Band gaps in crystals of space group P-3m1, calculated values

Below are 6 crystals of space group P-3m1. The columns give their band gaps. These values come from PBE calculations in VASP 6.6.1. Before these calculations, the structures had been relaxed with rev-vdW-DF2. The column for mean atomic mass needs no calculation. It follows directly from the formula. PBE usually gives band gaps below the measured values.

| crystal | band gap (eV) | mean atomic mass (u) |
|---|---|---|
| Sc2Ge2Se5 | 0.8 | 70.00 |
| Sc4GeTe7 | 0.4 | 95.47 |
| Ga2Ge2Te5 | 0.0 | 102.52 |
| Y2Ge2Te5 | 0.9 | 106.79 |
| Ge2Sb2Te5 | 0.2 | 114.09 |
| GeBi4Te7 | 0.4 | 150.15 |

The largest band gap belongs to Y2Ge2Te5, with 0.9 eV. The smallest belongs to Ga2Ge2Te5, with 0.0 eV. Knowing the band gap does not help to predict the mean atomic mass for these crystals.